# Films with (11-20) faces: ionisation energy, electron affinity and band gap

This table holds calculated values of ionisation energy, electron affinity and band gap for 10 films with (11-20) faces. The calculations used PBE and were run in GPAW. The crystal structures had been relaxed with LDA before these calculations.

\begin{tabular}{lrrrrr}
\hline
crystal & crystal structure & film & ionisation energy (eV) & electron affinity (eV) & band gap (eV) \\
\hline
AlGaInAs3(11-20) & – & 8 Å, As at the surface & 4.97 & 3.9 & 1.1 \\
AlGa2Sb3(11-20) & P3m1 & 8.6 Å & 4.63 & 4.0 & 0.6 \\
Mg2ZnCdO4(11-20) & P3m1 & 6.6 Å & 5.68 & 3.9 & 1.8 \\
Ga4SbAsP2(11-20) & – & 8 Å, As at the surface & 5.01 & 4.0 & 1.0 \\
BN(11-20) & wurtzite & 6.4 Å & 6.29 & 2.7 & 3.6 \\
InCuPI(11-20) & R3m & 18.6 Å & 4.86 & 4.0 & 0.9 \\
Ga3SbP2(11-20) & P3m1 & 6.0 Å & 5.10 & 4.9 & 0.2 \\
LiBSe2(11-20) & P3m1 & 7.0 Å & 4.72 & 3.4 & 1.3 \\
AlInAsP(11-20) & R3m & 8.1 Å & 5.20 & 3.9 & 1.3 \\
Ga3AsP2(11-20) & P3m1 & 5.8 Å & 5.24 & 5.0 & 0.3 \\
\hline
\end{tabular}

Crystals with a larger electron affinity mostly have a smaller band gap. An exception appears between Mg2ZnCdO4(11-20) (electron affinity 3.9 eV, band gap 1.8 eV) and LiBSe2(11-20) (electron affinity 3.4 eV, band gap 1.3 eV). The electron affinity is larger for Mg2ZnCdO4(11-20), but its band gap is larger.